**Computed maximum atomic spin moment and lattice parameter a for crystals of space group Fm-3m that contain oxygen**

Calculated values of the maximum atomic spin moment and lattice parameter a are reported for 12 crystals of space group Fm-3m that contain oxygen. VASP 6.6.1 was used throughout, with PBE+U as the method.

```
crystal    max. spin moment of an atom (μB)   a (Å)
MnCu6O8                                4.39   9.179
Mn6CdO8                                4.27   9.677
Sr2NiAsO6                              1.79   7.836
Ba2TaFeO6                              4.30   8.174
Eu2ZrHfO6                              6.74   8.311
Ba2YVO6                                0.00   8.325
Ba2NiReO6                              1.82   8.131
BaEu2MoO6                              6.74   8.800
Ba2CrSbO6                              2.89   8.158
Ba2VNiO6                               1.75   8.033
Sr2CrReO6                              2.73   7.925
V3SnO4F6                               1.23  10.430
```

Of all entries, V3SnO4F6 shows the largest lattice parameter a (10.430 Å) and Sr2NiAsO6 the smallest (7.836 Å). For the crystals in the table, the maximum atomic spin moment gives no clear indication of the lattice parameter a.